Listed here are 8 crystals of three elements together with their minimum direct gap and volume per atom. The calculations used AM05 as implemented in SIESTA 5.4.2. The mean atomic mass follows directly from each formula and is not a result of the calculations.

```
crystal                minimum direct gap (eV)  mean atomic mass (u)  volume per atom (Å³)
Cs2PdCl6 (Fm-3m)                           1.3                  65.0                 29.10
In5AsP4 (Cm)                               0.4                  77.3                 26.51
Hg4SiS6 (Cc)                               0.6                  93.0                 23.53
Al2B3Sb5 (I-4m2)                           0.3                  69.5                 22.35
TiPtGe (half-Heusler)                      1.8                 105.2                 17.36
TiPtSi (half-Heusler)                      1.8                  90.3                 16.61
HfSnO4 (Pnc2)                              2.8                  60.2                 12.14
LiTaO3 (R-3)                               4.5                  47.2                 11.29
```

LiTaO3 and Al2B3Sb5 mark the two ends of the range in minimum direct gap, with 4.5 eV and 0.3 eV. On the whole, minimum direct gap runs against volume per atom: where the volume per atom is larger, the minimum direct gap tends to be smaller. The trend does not hold for Cs2PdCl6 and Al2B3Sb5. Although the volume per atom of Cs2PdCl6 is larger (29.10 Å³ versus 22.35 Å³), its minimum direct gap is larger (1.3 eV versus 0.3 eV).